**Crystals of space group I-4m2: net spin moment per atom, lattice parameter c and mean nearest-neighbour distance**

With LDA in SIESTA 5.4.2, the net spin moment per atom, lattice parameter c and mean nearest-neighbour distance were calculated for 6 crystals of space group I-4m2. The table collects the results. Mean atomic masses are derived from the formulas and do not come from the calculations.

```
crystal    net moment per atom (μB)    c (Å)  mean atomic mass (u)  mean nearest-neighbour distance (Å)
MnCoB2                          0.3  14.5961                 33.87                               1.9357
FeCoB2                          0.3  14.4817                 34.10                               1.9324
RbMnTe2                         1.0  13.3521                 98.90                               2.8380
RbMn2AsSe                       1.6  12.2339                 69.85                               2.5426
HfVO4                           0.2   9.8370                 48.90                               1.9301
NbVO4                           0.3   9.4103                 34.64                               1.9588
```

Across the table, a larger mean nearest-neighbour distance is mostly found in crystals whose net spin moment per atom is larger. Against this tendency, RbMn2AsSe has a larger net spin moment per atom than RbMnTe2 (1.6 μB against 1.0 μB) but a smaller mean nearest-neighbour distance (2.5426 Å against 2.8380 Å).